These 10 films with (110) faces that contain nitrogen are listed with their surface energy and minimum direct gap, which we calculated with PBE in SIESTA.

| crystal | crystal structure | film | surface energy (J/m²) | minimum direct gap (eV) |
|---|---|---|---|---|
| YScN2(110) | P4/mmm | 4.7 Å | 0.987 | 0.4 |
| YScInN3(110) | I4mm | 9.5 Å | 0.883 | 0.7 |
| Al2Ga2PN3(110) | Fmm2 | 7.2 Å | 1.872 | 0.8 |
| ScN(110) | rock salt | 9.6 Å | 2.741 | 0.8 |
| ScAlN2(110) | P4/mmm | 8.7 Å | 1.077 | 1.4 |
| ScBN2(110) | C2/m | 7.8 Å | 0.211 | 1.8 |
| Ge2N2O(110) | Imm2 | 8.8 Å | 1.467 | 1.9 |
| NaGe2N3(110) | Cmc2_1 | 15.1 Å | 1.059 | 2.2 |
| LaTaN2F2(110) | Cmc2_1 | 7.5 Å | 0.896 | 2.8 |
| BeSiN2(110) | I-42d | 8.6 Å | 2.693 | 2.8 |

Sorting by surface energy does not put the minimum direct gap in any recognisable order. YScInN3(110) and LaTaN2F2(110) match in surface energy, 0.883 J/m² to 0.896 J/m², yet differ clearly in minimum direct gap, 0.7 eV to 2.8 eV.